Crystals of three elements: calculated Fermi velocity and maximum atomic spin moment

The table below lists the Fermi velocity and maximum atomic spin moment of 6 crystals of three elements, all of which were calculated with PW91 in FLEUR. Structural relaxation had already been carried out with PBEsol before these values were calculated.

```
crystal	structure	mean Fermi velocity (×10⁵ m/s)	max. spin moment of an atom (μB)
Eu2TeSe	P4/mmm	1.5	6.8
TiCrN2	P4/mmm	5.4	2.2
AlFeCo2	Heusler	6.3	2.7
CoNiPt	P3m1	3.3	1.9
Fe2NiPt	Pmmm	4.2	2.7
MgCuO2	P-6m2	2.9	0.0
```

The largest maximum atomic spin moment in the table belongs to Eu2TeSe (6.8 μB), and the smallest to MgCuO2 (0.0 μB). No consistent trend links the maximum atomic spin moment to the Fermi velocity across these crystals.